Given below: mean nearest-neighbour distance, density and formation energy of 9 crystals that contain iron. All values were calculated with PET-OMat-S, using UPET.

\begin{tabular}{lrrrr}
\hline
crystal & structure & mean nearest-neighbour distance (Å) & density (g/cm³) & formation energy (eV/atom) \\
\hline
DyFePd4 & P-6m2 & 2.710 & 10.072 & -0.3708 \\
MnFeNi2Pt4 & I4/mmm & 2.674 & 15.193 & -0.2698 \\
FeNi2W7 & Amm2 & 2.612 & 16.558 & 0.1233 \\
MnFeCo3Pt3 & Pmmm & 2.584 & 14.245 & -0.1482 \\
Fe5Co3Pt2 & P4/mmm & 2.521 & 11.255 & -0.1111 \\
Mn2Fe3Ni7 & Fmmm & 2.498 & 8.390 & -0.0454 \\
FeNi2Mo2 & C2/m & 2.478 & 9.505 & 0.0106 \\
MnFe3 & P4/mmm & 2.441 & 8.220 & 0.0399 \\
Fe2NiS4 & spinel & 2.193 & 4.766 & -0.4351 \\
\hline
\end{tabular}

Crystals with a higher density mostly have a larger mean nearest-neighbour distance as well. Counterexample: FeNi2W7 and DyFePd4. Density: 16.558 g/cm³ and 10.072 g/cm³. Mean nearest-neighbour distance: 2.612 Å and 2.710 Å. So FeNi2W7 has the higher density and yet the smaller mean nearest-neighbour distance. The mean nearest-neighbour distance is largest for DyFePd4 (2.710 Å) and smallest for Fe2NiS4 (2.193 Å).